Densities of states near the Fermi level for crystals that contain iron

The table lists densities of states near the Fermi level for 8 crystals that contain iron, calculated with PBEsol in Quantum ESPRESSO. The mean atomic mass is not a calculated result. It follows from the formula.

| crystal | structure | DOS within 0.2 eV of the Fermi level (states/eV per atom) | mean atomic mass (u) |
|---|---|---|---|
| MnFeNi2 | Pmmm | 1.239 | 57.0 |
| FeNi6Pt | P4/mmm | 1.211 | 75.4 |
| MnFeCo3Ni3 | P-4m2 | 1.116 | 58.0 |
| Mn2Fe2Ni3Pt | Amm2 | 0.954 | 74.1 |
| YScFe4 | F-43m | 0.822 | 59.5 |
| FeB | Cmcm | 0.786 | 33.3 |
| FePb2N2 | I4/mmm | 0.615 | 99.7 |
| La2ScFeO6 | P4/mmm | 0.385 | 47.5 |

Density of states near the Fermi level ranges from 0.385 states/eV per atom for La2ScFeO6 to 1.239 states/eV per atom for MnFeNi2. Mean atomic mass and density of states near the Fermi level are not clearly related in these data. For the 4 crystals that contain nickel, the mean density of states near the Fermi level comes to 1.130 states/eV per atom. The remaining crystals give 0.652 states/eV per atom. Whether each of these crystals can be made is not shown by such calculations, and some are known only on paper.